The table lists maximum gap near the Fermi level and change in volume per atom for 16 point defects in crystals that contain magnesium, calculated with LDA in VASP 6.6.1.

```
crystal     crystal structure                                                               defect  max. gap near the Fermi level (eV)  change in volume (%)
Mg2AlGa3O8               Imm2                                           Si-doped, cell of 28 atoms                                3.10                 0.078
MgCdSeS                   R3m                                                               25% Br                                1.40                 3.640
MgS                    P6_3mc                                           Hg-doped, cell of 32 atoms                                2.54                 0.769
Mg2SiSnN4                 I-4                                            O-doped, cell of 32 atoms                                1.70                 0.772
MgZnSi2O6                  R3                                           Ge-doped, cell of 40 atoms                                4.52                 1.263
Mg2TiGeO6                  R3                                           Ta-doped, cell of 40 atoms                                3.57                 1.714
Mg2TeS                   P3m1                                                             11.1% Br                                1.55                 0.439
MgZn2O3                    Cm                                           La-doped, cell of 36 atoms                                1.55                 4.205
Mg2SiGeN4                  Pc                                            S-doped, cell of 32 atoms                                2.63                 4.459
MgZn3O4                  Amm2                                            F-doped, cell of 32 atoms                                1.21                 1.923
Mg3SeS2                  C2/m  Br-doped, +2% biaxial strain in the (11-20) plane, cell of 24 atoms                                1.72                 1.459
MgZnSe2                   R3m                                           Br-doped, cell of 28 atoms                                1.47                 2.289
MgZn2CdO4                  Pm                                           Ga-doped, cell of 32 atoms                                0.83                −1.592
Mg5ZnO6                  Amm2                                                               10% Li                                2.78                −1.161
Mg3P2                    Ia-3                                           Ge-doped, cell of 40 atoms                                0.94                 0.884
MgGeN2                 Pna2_1                                                              12.5% C                                2.21                 2.156
```

Change in volume per atom ranges from −1.592 % for Ga-doped MgZn2CdO4 to 4.459 % for S-doped Mg2SiGeN4. The maximum gap near the Fermi level does not follow the change in volume per atom in any clear way.